## Calculated volume per atom and maximum zone-centre phonon frequency without LO shift of crystals that contain bismuth

The volume per atom and maximum zone-centre phonon frequency without LO shift of 12 crystals that contain bismuth were calculated with PBE+D3(BJ) in SIESTA 5.4.2, and the results are collected in the following table.

| crystal | volume per atom (Å³) | max. phonon at Γ, no LO shift (cm⁻¹) |
|---|---|---|
| Li3Bi (Fm-3m) | 17.654 | 371.5 |
| Ag2Bi2SO3 (Imm2) | 18.292 | 379.7 |
| BiClO (P4/nmm) | 18.831 | 463.2 |
| Li2Bi2SO3 (Imm2) | 19.145 | 436.2 |
| Li3LaBi2 (P-3m1) | 23.367 | 395.6 |
| Mg2BiCl (R3m) | 26.185 | 274.0 |
| Na6BiAs (P-6m2) | 26.885 | 220.0 |
| BiSbSe3 (R3m) | 27.761 | 199.3 |
| CaMg2Bi2 (P-3m1) | 29.479 | 242.1 |
| AlInBiAs (R3m) | 30.652 | 347.4 |
| Bi2Sb2Te5S (C2/m) | 31.892 | 170.9 |
| BiSbI6 (R3) | 40.820 | 155.6 |

BiClO and BiSbI6 mark the two ends of the maximum zone-centre phonon frequency without LO shift range, at 463.2 cm⁻¹ and 155.6 cm⁻¹ respectively. A higher maximum zone-centre phonon frequency without LO shift is, for most entries, accompanied by a smaller volume per atom. Compared with Li3Bi, Li2Bi2SO3 combines a higher maximum zone-centre phonon frequency without LO shift (436.2 cm⁻¹ versus 371.5 cm⁻¹) with a larger volume per atom (19.145 Å³ versus 17.654 Å³), contrary to the tendency stated above. Separating the 3 crystals that contain antimony from the others gives mean maximum zone-centre phonon frequencies without LO shift of 175.3 cm⁻¹ and 347.7 cm⁻¹, respectively.